Crystals that contain nickel: volume per atom and density

The table lists 16 crystals that contain nickel with their volume per atom and density, calculated with SevenNet-l3i5 in SevenNet.

| crystal | volume per atom (Å³) | density (g/cm³) |
|---|---|---|
| Ni3P (P6_3/mmc) | 10.465 | 8.214 |
| Ca2NiCuO6 (P4/mmm) | 10.957 | 4.522 |
| MnFe3CoNi3 (Pmm2) | 11.193 | 8.484 |
| Mn6FeNi (Pm-3) | 11.300 | 8.159 |
| Ni2Ge (Pnma) | 11.849 | 8.876 |
| MnAl3Ni4 (Im-3m) | 12.007 | 6.408 |
| Ni2Mo (Immm) | 12.415 | 9.512 |
| Ni2SiGe (Pmm2) | 12.458 | 7.268 |
| NiW (P4/mmm) | 13.252 | 15.196 |
| Al6NiRh3Ru2 (Pmmm) | 13.312 | 7.603 |
| VNi2PdGe2 (P4mm) | 13.528 | 8.592 |
| V8CoNi3 (Pm-3m) | 14.061 | 6.323 |
| LiMg2In2Ni3 (P-4m2) | 15.311 | 6.253 |
| LiMgInNi (F-43m) | 15.936 | 5.334 |
| InNi2Au2Pd2Ge (P3m1) | 16.203 | 11.678 |
| NiMo6S8 (R-3) | 17.922 | 5.503 |

NiMo6S8 has the largest volume per atom (17.922 Å³) and Ni3P the smallest volume per atom (10.465 Å³). In this set, the density and the volume per atom appear unrelated. Densities were obtained as the mean atomic mass over the volume per atom. Masses are in u and volumes in Å³, so the ratio was multiplied by 1.6605 to give g/cm³.